## Table of formation energies for crystals that contain palladium

The values of formation energies shown here for 10 crystals that contain palladium come from r2SCAN calculations carried out in GPAW. The mean atomic mass was worked out from the formula of each crystal, not from the calculations.

```json
[
  {"crystal": "LaNi2Pd3", "structure": "Cmmm", "mean atomic mass (u)": 96, "formation energy (eV/atom)": -0.46},
  {"crystal": "InNi3Pd3Sn", "structure": "Pmm2", "mean atomic mass (u)": 91, "formation energy (eV/atom)": 0.12},
  {"crystal": "Sr2PdPt3", "structure": "R-3m", "mean atomic mass (u)": 144, "formation energy (eV/atom)": -0.87},
  {"crystal": "Pd6SiGe2", "structure": "P-6", "mean atomic mass (u)": 90, "formation energy (eV/atom)": -0.57},
  {"crystal": "PdPtSi2", "structure": "Pmc2_1", "mean atomic mass (u)": 89, "formation energy (eV/atom)": -0.58},
  {"crystal": "HfTiPd6", "structure": "P4/mmm", "mean atomic mass (u)": 108, "formation energy (eV/atom)": -0.76},
  {"crystal": "AgHg4Pd4", "structure": "I4/mmm", "mean atomic mass (u)": 148, "formation energy (eV/atom)": -0.14},
  {"crystal": "AuPd", "structure": "I4/mmm", "mean atomic mass (u)": 152, "formation energy (eV/atom)": -0.07},
  {"crystal": "NbPdSe", "structure": "P2_13", "mean atomic mass (u)": 93, "formation energy (eV/atom)": -0.22},
  {"crystal": "Y3Al3Ni2Pd", "structure": "P-6", "mean atomic mass (u)": 63, "formation energy (eV/atom)": -0.73}
]
```

In this set, Sr2PdPt3 has the lowest formation energy, at -0.87 eV/atom, and InNi3Pd3Sn the highest formation energy, at 0.12 eV/atom. Set against each other, the mean atomic mass and the formation energy of these crystals show no clear connection.